### Crystals that contain cadmium: computed minimum optical phonon frequency, mean nearest-neighbour distance and maximum zone-centre phonon frequency without LO shift

We calculated the minimum optical phonon frequency, mean nearest-neighbour distance and maximum zone-centre phonon frequency without LO shift of 7 crystals that contain cadmium. The method was r2SCAN, and the program was VASP 6.6.1. The results are in the table.

| crystal | structure | min. optical phonon at Γ (cm⁻¹) | mean nearest-neighbour distance (Å) | max. phonon at Γ, no LO shift (cm⁻¹) |
|---|---|---|---|---|
| Cd2SeS | P-6m2 | 57.09 | 2.7879 | 219 |
| Cd4TeS3 | P-4m2 | 34.11 | 2.5942 | 274 |
| CdO | P4_2/mnm | 30.63 | 2.1730 | 500 |
| MgCdTe2 | R3m | 34.84 | 2.8079 | 250 |
| CdPbS2 | P4/mmm | 28.53 | 2.8623 | 180 |
| MgCd2Se2S | P-3m1 | 66.33 | 2.7449 | 290 |
| TaCdSe2 | P-6m2 | 20.55 | 2.6786 | 274 |

A larger mean nearest-neighbour distance generally went with a lower maximum zone-centre phonon frequency without LO shift. This was a tendency, not a strict rule. MgCd2Se2S went against this. Its mean nearest-neighbour distance was larger than that of Cd4TeS3 (2.7449 Å against 2.5942 Å). Yet its maximum zone-centre phonon frequency without LO shift was higher: 290 cm⁻¹ against 274 cm⁻¹. The mean nearest-neighbour distance ranged from 2.1730 Å for CdO to 2.8623 Å for CdPbS2.